**Electron affinity, band gap and ionisation energy across films with (10-10) faces**

This table gives electron affinity, band gap and ionisation energy for 12 films with (10-10) faces. Calculations done in Quantum ESPRESSO 7.5 at the PBEsol level.

\begin{tabular}{lrrrrr}
\hline
crystal & crystal structure & film & electron affinity (eV) & band gap (eV) & ionisation energy (eV) \\
\hline
GaInS3(10-10) & R32 & 3.7 Å & 4.4 & 1.9 & 6.289 \\
YAuO2(10-10) & P6\_3/mmc & 15.3 Å & 2.9 & 2.6 & 5.496 \\
SrNiO3(10-10) & P6\_3mc & 13.9 Å & 3.1 & 1.1 & 4.176 \\
KSnAs(10-10) & P6\_3mc & 3.6 Å & 3.7 & 0.6 & 4.321 \\
Sc2GaN3(10-10) & P-3m1 & 8.1 Å & 3.4 & 0.8 & 4.249 \\
Cs3RbI2Br2(10-10) & R-3m & 7.4 Å & 1.8 & 2.9 & 4.709 \\
CdSe(10-10) & wurtzite & 14.9 Å & 4.7 & 1.0 & 5.657 \\
Ga3SbAs2(10-10) & – & 10 Å, Sb at the surface & 4.0 & 0.2 & 4.159 \\
CdTe(10-10) & wurtzite & 11.9 Å & 4.0 & 1.2 & 5.266 \\
BaNaP(10-10) & P-62m & 20.4 Å & 1.8 & 0.6 & 2.344 \\
Ge(10-10) & P6\_3/mmc & 10.4 Å, H-capped & 3.6 & 0.6 & 4.281 \\
Zn2SeS(10-10) & P6\_3mc & 6.7 Å & 3.8 & 1.7 & 5.585 \\
\hline
\end{tabular}

GaInS3(10-10) has the highest ionisation energy in the table, 6.289 eV. BaNaP(10-10) has the lowest, 2.344 eV. Sorting by ionisation energy roughly sorts by band gap too. A higher ionisation energy mostly goes with a larger band gap. Not all pairs follow. For CdSe(10-10), ionisation energy is 5.657 eV and band gap is 1.0 eV. For Cs3RbI2Br2(10-10), ionisation energy is 4.709 eV and band gap is 2.9 eV. So the higher ionisation energy comes with the smaller band gap here.